### Defect formation energy, maximum shift of a host atom, maximum gap near the Fermi level and maximum atomic spin moment of point defects in crystals that contain gallium

The table lists defect formation energy, maximum shift of a host atom, maximum gap near the Fermi level and maximum atomic spin moment for 7 point defects in crystals that contain gallium. All values were calculated with LDA in Quantum ESPRESSO.

```
crystal    crystal structure                                                               defect  defect formation energy (eV)  max. shift of a host atom (Å)  max. gap near the Fermi level (eV)  max. spin moment of an atom (μB)
LiGaO2                  R-3m                                  Li-on-Ga antisite, cell of 28 atoms                          4.08                           0.08                                4.43                             0.203
GaN              zinc blende                                         Ga vacancy, cell of 31 atoms                          6.40                           0.18                                1.62                             0.430
GaAl3N4                 P3m1                           Al vacancy (site 3 of 3), cell of 31 atoms                          9.76                           0.24                                2.91                             0.257
Ga3AlN4                 Cmm2  Al vacancy, +1% biaxial strain in the (110) plane, cell of 31 atoms                          9.81                           0.26                                1.84                             0.436
MgGaInO4                 R3m                                         Ga vacancy, cell of 27 atoms                          9.72                           0.42                                2.09                             0.494
Al2GaInN4              P-42m                                     N interstitial, cell of 33 atoms                          3.58                           0.65                                0.62                             0.212
Ga2AsP                 P-4m2                                     P interstitial, cell of 33 atoms                          3.18                           1.09                                0.54                             0.101
```

For the P interstitial in Ga2AsP the maximum shift of a host atom is 1.09 Å, the largest value here. For the Li-on-Ga antisite in LiGaO2 it is 0.08 Å, the smallest value. In most cases, the crystal with the larger maximum shift of a host atom has the smaller maximum gap near the Fermi level. The tendency does not hold for the Ga vacancy in MgGaInO4 and the Ga vacancy in GaN. Here the Ga vacancy in MgGaInO4 has the larger maximum shift of a host atom, 0.42 Å against 0.18 Å, but a larger maximum gap near the Fermi level, 2.09 eV against 1.62 eV. Defect energies are given for neutral defects. Atoms are exchanged with the pure elements.